Zirconium-doped crystals compared by substitution energy and change in volume per atom

The table below lists 12 zirconium-doped crystals with their substitution energy and change in volume per atom, all calculated with SevenNet-0 in SevenNet 0.13.0.

| crystal | crystal structure | defect | substitution energy (eV) | change in volume (%) |
|---|---|---|---|---|
| V | bcc | Zr-doped, cell of 32 atoms | 1.4 | 1.43 |
| Ti2N | I4_1/amd | Zr-doped, cell of 30 atoms | 0.7 | 1.37 |
| WMo2 | CdI2 type | Zr-doped, cell of 27 atoms | 0.1 | 1.31 |
| NbCo2 | cubic Laves | Zr-doped, cell of 24 atoms | −0.3 | 1.10 |
| TiB2 | P6/mmm | Zr-doped, cell of 54 atoms | 0.6 | 1.07 |
| NbN | WC type | Zr-doped, cell of 36 atoms | −0.7 | 0.66 |
| Hf3GeO8 | P-43m | Zr-doped, cell of 24 atoms | 0.6 | 0.62 |
| TaNb3P4 | Pmm2 | Zr-doped, −1.2% biaxial strain in the (010) plane, cell of 32 atoms | −0.4 | 0.57 |
| Ta4NbN5 | P-6m2 | Zr-doped, cell of 40 atoms | −0.8 | 0.55 |
| HfTa2C3 | I4/mmm | Zr-doped, cell of 30 atoms | 0.3 | 0.31 |
| InCuSeS | P3m1 | Zr-doped, cell of 36 atoms | −1.4 | 0.02 |
| LiPb2BiO6 | R3 | Zr-doped, cell of 30 atoms | −7.1 | −0.46 |

- Crystals with a higher substitution energy tend to have a larger change in volume per atom as well, though not in every case.
- The trend does not hold for Zr-doped HfTa2C3 and Zr-doped NbN. The substitution energy is 0.3 eV for Zr-doped HfTa2C3 and −0.7 eV for Zr-doped NbN, while the change in volume per atom is 0.31 % for Zr-doped HfTa2C3, which is smaller than the 0.66 % of Zr-doped NbN.
- The largest change in volume per atom in the table belongs to Zr-doped V (1.43 %), and the smallest to Zr-doped LiPb2BiO6 (−0.46 %).

All defects here are neutral. Their energies assume atoms are exchanged with the pure elements.